**Calculated density of states near the Fermi level, maximum atomic spin moment and degree of spin polarisation near the Fermi level of crystals of four elements**

Using PW91 in VASP, I worked out the density of states near the Fermi level, maximum atomic spin moment and degree of spin polarisation near the Fermi level for 10 crystals of four elements, and these calculated values make up the table below. Before these calculations, the structures were relaxed using a different method, PBE. The column for mean atomic mass follows from the formula alone and did not need any calculation.

| crystal | structure | mean atomic mass (u) | DOS within 0.2 eV of the Fermi level (states/eV per atom) | max. spin moment of an atom (μB) | degree of spin polarisation (%) |
|---|---|---|---|---|---|
| MnNi3Pt3Ru | P4mm | 114.67 | 1.407 | 3.50 | 14.15 |
| MnCoNi3Pt3 | P4mm | 109.40 | 1.218 | 3.44 | 52.72 |
| CoCuAuPt | Pmm2 | 128.63 | 0.942 | 1.88 | 70.00 |
| K2InCoF6 | Fm-3m | 36.59 | 0.898 | 2.37 | 93.21 |
| V3Ga2Fe3N2 | P-4m2 | 48.78 | 0.804 | 1.54 | 26.57 |
| Ba2VAlSe6 | P4/mmm | 82.64 | 0.736 | 0.87 | 47.60 |
| TiWCN | P3m1 | 64.43 | 0.515 | 0.37 | 4.11 |
| Ba2CuI2Cl4 | I4/mmm | 81.53 | 0.331 | 0.19 | 7.43 |
| Sc2Ni2I3N3 | P-6m2 | 63.00 | 0.317 | 0.72 | 26.52 |
| Sr2HfRuO6 | C2/m | 55.08 | 0.293 | 1.40 | 95.24 |

MnNi3Pt3Ru comes out with the largest maximum atomic spin moment in the table, 3.50 μB, whilst Ba2CuI2Cl4 has the smallest maximum atomic spin moment, 0.19 μB. There is a general tendency for the density of states near the Fermi level to be higher where the maximum atomic spin moment is larger. Sr2HfRuO6 and TiWCN are a case where the tendency fails, since Sr2HfRuO6 has the larger maximum atomic spin moment (1.40 μB compared with 0.37 μB) but a density of states near the Fermi level that is lower (0.293 states/eV per atom compared with 0.515 states/eV per atom). The mean maximum atomic spin moment is 2.94 μB for the 3 crystals that contain platinum and 1.07 μB for all the others.